For each of 16 crystals that contain vanadium, the table records the Young's modulus, formation energy and bulk modulus as calculated with MACE-MPA-0 in MACE 0.3.16.

<table>
<tr><th>crystal</th><th>structure</th><th>Young's modulus (GPa)</th><th>formation energy (eV/atom)</th><th>bulk modulus (GPa)</th></tr>
<tr><td>VCu2Sn</td><td>Ama2</td><td>104.1</td><td>0.0652</td><td>107.5</td></tr>
<tr><td>Hf2VNi</td><td>P4/mmm</td><td>128.8</td><td>-0.1656</td><td>115.3</td></tr>
<tr><td>VZnAs</td><td>C2</td><td>91.7</td><td>-0.0553</td><td>117.2</td></tr>
<tr><td>V2ZnAl5</td><td>Cmmm</td><td>176.1</td><td>-0.2143</td><td>117.3</td></tr>
<tr><td>ScVGe4</td><td>F222</td><td>181.5</td><td>-0.2738</td><td>118.5</td></tr>
<tr><td>HfVAlC</td><td>P-6m2</td><td>248.7</td><td>-0.5618</td><td>159.2</td></tr>
<tr><td>VFe3N</td><td>P4/mmm</td><td>227.1</td><td>-0.1933</td><td>196.1</td></tr>
<tr><td>V8CN</td><td>P4/mmm</td><td>77.0</td><td>-0.3109</td><td>205.4</td></tr>
<tr><td>Ta2VCN2</td><td>Pm</td><td>184.1</td><td>-0.6517</td><td>215.1</td></tr>
<tr><td>HfVCrN3</td><td>I4mm</td><td>234.6</td><td>-1.1196</td><td>215.8</td></tr>
<tr><td>Zr5VN6</td><td>C2/m</td><td>311.6</td><td>-1.5961</td><td>234.2</td></tr>
<tr><td>Zr2V3W4Mo</td><td>Cmm2</td><td>197.7</td><td>0.0610</td><td>246.4</td></tr>
<tr><td>VNiPt</td><td>Imm2</td><td>273.2</td><td>-0.4253</td><td>246.6</td></tr>
<tr><td>Ta2V3CN4</td><td>P3m1</td><td>236.1</td><td>-0.7782</td><td>268.5</td></tr>
<tr><td>Ti2Nb2VN5</td><td>R3m</td><td>330.1</td><td>-1.3042</td><td>271.1</td></tr>
<tr><td>TaV3C4</td><td>Pm-3m</td><td>463.4</td><td>-0.4728</td><td>323.8</td></tr>
</table>

Crystals with a higher Young's modulus tend to have a lower formation energy, although the relation is not strict. The tendency does not hold for Zr2V3W4Mo and V8CN. With a Young's modulus of 197.7 GPa, Zr2V3W4Mo exceeds V8CN (77.0 GPa), while its formation energy of 0.0610 eV/atom is higher than the -0.3109 eV/atom of V8CN. Crystals that contain nitrogen, 7 in number, show a mean formation energy of -0.8506 eV/atom, compared with -0.2270 eV/atom for the rest. No crystal in the table exceeds the formation energy of VCu2Sn, which is 0.0652 eV/atom, and none falls below that of Zr5VN6, which is -1.5961 eV/atom.